My calculations with PBEsol+D3(BJ) in GPAW gave the density of states near the Fermi level and Fermi velocity of the 7 crystals that contain nitrogen shown in the table. Before these calculations, I had relaxed the crystal structures with PBE+D3(BJ). The mean atomic mass follows from the formula of each crystal and was not obtained from the calculations.

| crystal | structure | DOS within 0.2 eV of the Fermi level (states/eV per atom) | mean Fermi velocity (×10⁵ m/s) | mean atomic mass (u) |
|---|---|---|---|---|
| ZnSiN2 | P-6m2 | 0.4 | 3.603 | 30.4 |
| ZnGeN2 | P-6m2 | 0.4 | 3.213 | 41.5 |
| GaN | WC type | 0.3 | 5.026 | 41.9 |
| CuBiNF | P3m1 | 0.6 | 4.059 | 76.4 |
| AgBiNF | P3m1 | 0.5 | 4.828 | 87.5 |
| InBiNF | P3m1 | 0.2 | 10.508 | 89.2 |
| AuBiNF | P3m1 | 0.4 | 5.605 | 109.7 |

There is a rough trend in the table. The crystals with a higher Fermi velocity usually also have a higher mean atomic mass. I noticed at least one case that does not fit. With 3.603 ×10⁵ m/s, the Fermi velocity of ZnSiN2 is higher than the 3.213 ×10⁵ m/s of ZnGeN2, but the mean atomic mass of ZnSiN2 is lower, at 30.4 u against 41.5 u.